Take 9 crystals of space group P-3m1. Their Young's modulus and Poisson's ratio, as listed below, were obtained from PET-MAD-S 1.6 calculations in UPET.

```
crystal,Young's modulus (GPa),Poisson's ratio
SiC5,720.1,0.15
TiMoN2,447.3,0.24
Nb4Al2CN,280.4,0.24
HfTi2N3,368.8,0.24
BaCd2P2,78.7,0.26
MgPb2Se3,67.7,0.29
RbLi2Au3,34.7,0.31
AlCu2Ru,164.9,0.32
AlGaAg2O4,144.3,0.35
```

In the table, SiC5 has the highest Young's modulus. That value is 720.1 GPa. At the other end sits RbLi2Au3, with 34.7 GPa. Now compare the Young's modulus with the Poisson's ratio. Crystals whose Young's modulus is higher mostly have a lower Poisson's ratio. This is a tendency, not a strict rule. AlCu2Ru and BaCd2P2 break the pattern. The Young's modulus of AlCu2Ru is higher: 164.9 GPa against 78.7 GPa. But its Poisson's ratio is higher: 0.32 against 0.26.